The table covers 10 crystals that contain platinum. Their density and volume per atom were not measured but calculated, using PBEsol as implemented in VASP 6.6.1. Mean atomic masses were taken from the formulas, not from the calculations.

| crystal | structure | density (g/cm³) | mean atomic mass (u) | volume per atom (Å³) |
|---|---|---|---|---|
| Ca2NiPtO6 | P-3m1 | 5.92 | 43.0 | 12.054 |
| Ti2NiPtSi2Ge2 | Pm | 7.75 | 68.9 | 14.757 |
| TiPtSi2 | Pmmm | 8.91 | 74.8 | 13.929 |
| Y2Pt2SiTe | R3m | 9.02 | 120.6 | 22.205 |
| NiPtS2 | P-3m1 | 9.13 | 79.5 | 14.456 |
| ZrCo5PtGe6 | Cmm2 | 9.72 | 78.2 | 13.367 |
| Pt2Ge3 | Pnma | 11.65 | 121.6 | 17.326 |
| GdYPt2Pb2 | R3m | 11.74 | 175.1 | 24.774 |
| Pt2Ge | Pnma | 16.72 | 154.3 | 15.320 |
| Pt4Mo | I4/m | 19.49 | 175.3 | 14.932 |

A larger volume per atom tended to go with a higher mean atomic mass in this table. Not every pair followed it. Y2Pt2SiTe had a larger volume per atom than Pt4Mo (22.205 Å³ against 14.932 Å³), but a mean atomic mass of 120.6 u, which was lower than the 175.3 u of Pt4Mo. Of all entries, GdYPt2Pb2 had the largest volume per atom, at 24.774 Å³, and Ca2NiPtO6 the smallest, at 12.054 Å³.

These calculations did not show whether all of these crystals can be made, and some of them exist only on paper.